Computed gap between filled and empty levels and maximum shift of a host atom across oxygen interstitials

Here we compare gap between filled and empty levels and maximum shift of a host atom for 8 oxygen interstitials. The values come from calculations with PBEsol, run in the unnamed code.

| crystal | crystal structure | defect | gap between filled and empty levels (eV) | max. shift of a host atom (Å) |
|---|---|---|---|---|
| ZrHfO4 | P-4m2 | O interstitial, cell of 49 atoms | 4.2 | 0.8 |
| Ga2O3 | C2/m | O interstitial, cell of 31 atoms | 2.0 | 1.0 |
| SrTi2PbO6 | Pmm2 | O interstitial, cell of 41 atoms | 1.9 | 0.8 |
| MgSb2O6 | P4_2/mnm | O interstitial, cell of 37 atoms | 1.4 | 0.7 |
| Zn3AlInO6 | R3m | O interstitial, cell of 34 atoms | 1.0 | 0.7 |
| NaCoO2 | R-3m | O interstitial, cell of 29 atoms | 0.8 | 0.5 |
| Si4Ge | C2 | O interstitial, cell of 31 atoms | 0.6 | 0.4 |
| WSi2 | P6_222 | O interstitial, cell of 28 atoms | 0.0 | 0.3 |

As a rule, a larger gap between filled and empty levels goes with a larger maximum shift of a host atom. Some crystals may not follow it. The O interstitial in ZrHfO4 goes against this. Its gap between filled and empty levels is larger than that of the O interstitial in Ga2O3, 4.2 eV against 2.0 eV. Yet its maximum shift of a host atom is smaller: 0.8 Å against 1.0 Å. At the top of the range is the O interstitial in ZrHfO4, with the largest gap between filled and empty levels: 4.2 eV. At the bottom is the O interstitial in WSi2, with 0.0 eV.